In this section we compare 10 crystals of three elements. With WC in SIESTA, we calculate their formation energy and volume per atom, which the table lists. We do not calculate the mean atomic mass. We take it from the formula of each crystal.

| crystal | structure | mean atomic mass (u) | formation energy (eV/atom) | volume per atom (Å³) |
|---|---|---|---|---|
| LiMgF3 | cubic perovskite | 18 | -3.1975 | 11.810 |
| W2MoO9 | Cmmm | 51 | -2.1897 | 15.021 |
| MgMn4O8 | R-3m | 29 | -2.0191 | 10.406 |
| BaTiS3 | P6_3/mmc | 56 | -1.8993 | 22.142 |
| LiTiS2 | P-3m1 | 30 | -1.6697 | 15.485 |
| Sc5In2N7 | R-3m | 39 | -1.6502 | 11.680 |
| Zn3CdSe4 | Cm | 78 | -0.5808 | 24.291 |
| Ga4AsP3 | Pm | 56 | -0.3651 | 21.104 |
| CdHg3Se4 | P-43m | 129 | -0.3322 | 29.142 |
| GaIn3Sb4 | P-43m | 113 | -0.0787 | 33.652 |

The mean atomic mass and the formation energy mostly rise together: a higher mean atomic mass usually comes with a higher formation energy. W2MoO9 does not follow this trend. Its mean atomic mass is higher than that of LiTiS2 (51 u against 30 u), but its formation energy is lower (-2.1897 eV/atom against -1.6697 eV/atom). The highest formation energy we find is that of GaIn3Sb4, -0.0787 eV/atom, and the lowest formation energy is that of LiMgF3, -3.1975 eV/atom.